# Computed maximum atomic spin moments of crystals of three elements

The maximum atomic spin moments of 8 crystals of three elements, calculated at the PBE level with GPAW 26.7.0, are listed in the table. All calculations were carried out on structures previously relaxed with rev-vdW-DF2. The values of the mean atomic mass are derived from the composition alone and are not results of the calculations.

| crystal | structure | max. spin moment of an atom (μB) | mean atomic mass (u) |
|---|---|---|---|
| TiNiCl6 | R3 | 1.45 | 39.91 |
| VMoS4 | P-6m2 | 0.71 | 45.86 |
| Mn4Te3Se | P4mm | 3.59 | 85.19 |
| MoPF | P-6m2 | 0.37 | 48.64 |
| ZnFeTe2 | P-4m2 | 2.69 | 94.11 |
| MoPI | P-6m2 | 1.48 | 84.61 |
| CrPI | P-6m2 | 3.37 | 69.96 |
| NiPS3 | C2/m | 1.13 | 37.17 |

The maximum atomic spin moments range from 0.37 μB for MoPF to 3.59 μB for Mn4Te3Se. A larger maximum atomic spin moment is generally accompanied by a higher mean atomic mass, although the trend is not strict. An exception is provided by TiNiCl6 and MoPF: TiNiCl6 has the larger maximum atomic spin moment (1.45 μB against 0.37 μB), yet its mean atomic mass is lower (39.91 u against 48.64 u). A mean maximum atomic spin moment of 0.85 μB is found for the 3 crystals that contain molybdenum, and of 2.45 μB for the others.